For 7 point defects in crystals that contain silicon, the change in volume per atom and distance to the site's neighbours were calculated with SevenNet-0 in SevenNet 0.13.0, and the results are collected in the following table.

| crystal | crystal structure | defect | change in volume (%) | mean distance to neighbours (Å) |
|---|---|---|---|---|
| Si2Sn | Cm | 6.25% P | -0.1 | 2.4251 |
| SiGe | Cm | 16.7% As, −1% biaxial strain in the (10-10) plane | 0.4 | 2.4540 |
| TiSiO4 | P2_1 | 4.17% N | 1.2 | 1.7303 |
| Bi2SiO5 | Cmc2_1 | Ga-doped, cell of 32 atoms | 2.6 | 1.8559 |
| Si7SnC8 | R3m | 12.5% B | 3.0 | 2.0207 |
| Si2N2O | Cmc2_1 | 12.5% Ru | 3.9 | 1.9244 |
| SiGeSn2 | R3m | 25% In | 4.0 | 2.7141 |

Of all entries, the change in volume per atom of SiGeSn2 with 25% In is the largest, with 4.0 %. The change in volume per atom of Si2Sn with 6.25% P is the smallest, with -0.1 %. Within this set of crystals, the distance to the site's neighbours shows no evident dependence on the change in volume per atom.